This table summarises the work function and density of states near the Fermi level of 7 films that contain phosphorus. The values are not measured but were calculated with PBEsol in CP2K. The structures used here are those obtained from a previous relaxation with r2SCAN.

| crystal | crystal structure | film | work function (eV) | DOS within 0.2 eV of the Fermi level (states/eV per atom) |
|---|---|---|---|---|
| La5As4P(010) | Immm | 12.2 Å | 3.708 | 0.071 |
| LuCoCuP2(100) | I-4m2 | 3.8 Å | 4.607 | 0.329 |
| Ta2NbP3(10-10) | P-62m | 9.9 Å | 4.461 | 0.416 |
| HfP(11-20) | P6_3/mmc | 5.4 Å | 4.335 | 0.417 |
| NbAsP(100) | C2/m | 4.0 Å | 4.359 | 0.572 |
| SrPdP(11-20) | P6_3/mmc | 8.2 Å | 3.628 | 0.750 |
| NbNi4P2(001) | P4_2/mnm | 5.3 Å | 4.810 | 0.898 |

The density of states near the Fermi level ranges from 0.071 states/eV per atom for La5As4P(010) to 0.898 states/eV per atom for NbNi4P2(001). The work function and the density of states near the Fermi level show no discernible correlation here.